The maximum atomic spin moments of 9 crystals of three elements were computed with PBEsol in FLEUR. The table collects the results. The crystal structures had been relaxed beforehand with PBE. The mean atomic mass is not a calculated result. It follows from the formula.

```
crystal,max. spin moment of an atom (μB),mean atomic mass (u)
MgTiCl3 (Cmcm),2.1,36
KMnF3 (cubic perovskite),4.4,30
Eu3FeO (Pm-3m),6.6,106
LiRuF6 (R-3),1.8,28
TiCrN2 (P4/mmm),2.3,32
GdInAu (P-62m),7.0,156
LiV2O4 (P2_1/m),1.2,25
GdAgPb (P6_3/mmc),7.0,157
SrFeO3 (cubic perovskite),2.9,38
```

The mean atomic mass tends to be higher in crystals whose maximum atomic spin moment is larger. For KMnF3 and MgTiCl3 the order is not as expected. KMnF3 has a larger maximum atomic spin moment (4.4 μB against 2.1 μB) and a lower mean atomic mass (30 u against 36 u).